For 18 crystals of three elements, we calculated the elastic constant C33, mean nearest-neighbour distance and elastic constant C11 with PET-MAD-S 1.6, using UPET 0.3.1. The results are collected in the table.

| crystal | C33 (GPa) | mean nearest-neighbour distance (Å) | C11 (GPa) |
|---|---|---|---|
| ScAlN2 (R-3m) | 516 | 2.106 | 471.80 |
| CdPbTe2 (P3m1) | 46 | 2.915 | 40.88 |
| Nb3Al3C5 (P6_3/mmc) | 313 | 2.085 | 402.61 |
| TiNbB2 (P4/mmm) | 424 | 2.283 | 355.18 |
| VSbC2 (P6_3mc) | 252 | 2.030 | 254.37 |
| Sr2ZnH6 (I4/mmm) | 56 | 2.065 | 85.41 |
| Ti2SiC (R-3m) | 308 | 2.263 | 271.80 |
| K4CdAs2 (R-3m) | 40 | 2.994 | 29.36 |
| Al7As5P2 (R3m) | 144 | 2.421 | 134.42 |
| YCuTe2 (I-42d) | 43 | 2.704 | 52.32 |
| GeSnPb4 (P3m1) | 63 | 2.843 | 60.24 |
| Ta5VC6 (P-3m1) | 387 | 2.198 | 444.52 |
| NbGaBr6 (R-3) | 19 | 2.601 | 20.48 |
| Cd2HgTe3 (P3m1) | 59 | 2.838 | 54.47 |
| ZrHfB2 (P4/mmm) | 318 | 2.432 | 277.09 |
| Ti3Nb2Al3 (P6_3/mcm) | 179 | 2.672 | 215.13 |
| Pb5SeS4 (R-3m) | 75 | 3.003 | 88.23 |
| HfSiSe (P4/nmm) | 64 | 2.669 | 229.34 |

On the whole, the elastic constant C33 rises with the elastic constant C11: where the elastic constant C11 is higher, the elastic constant C33 is mostly higher too. One exception is HfSiSe, whose elastic constant C11 of 229.34 GPa is higher than the 134.42 GPa of Al7As5P2, whilst its elastic constant C33, 64 GPa, is lower than 144 GPa. The 4 crystals that contain carbon have a mean elastic constant C11 of 343.32 GPa, the others one of 151.03 GPa.